Calculations with PBEsol, carried out in PySCF 2.15.1, yielded the band gaps of the 8 crystals of three elements shown in the table. The crystal structures had previously been relaxed with PBE. The mean atomic mass listed in the table is obtained from the formula alone.

| crystal | band gap (eV) | mean atomic mass (u) |
|---|---|---|
| Pb5Se4S (Immm) | 0.34 | 138.39 |
| Ta5NbB4 (P4/m) | 0.00 | 104.09 |
| LaTeCl (Pnma) | 0.71 | 100.65 |
| La2Se2S (P-6m2) | 0.92 | 93.56 |
| YClO (P4/nmm) | 5.14 | 46.79 |
| Sc2InN3 (P-3m1) | 0.96 | 41.13 |
| GaAlN2 (P-4m2) | 2.60 | 31.18 |
| NaNO3 (R32) | 2.83 | 17.00 |

In most cases, the mean atomic mass is lower where the band gap is larger. The tendency is not followed by YClO and GaAlN2. Although the band gap of YClO is larger (5.14 eV against 2.60 eV), its mean atomic mass is higher than that of GaAlN2 (46.79 u against 31.18 u). Band gaps calculated with PBEsol are usually smaller than measured ones.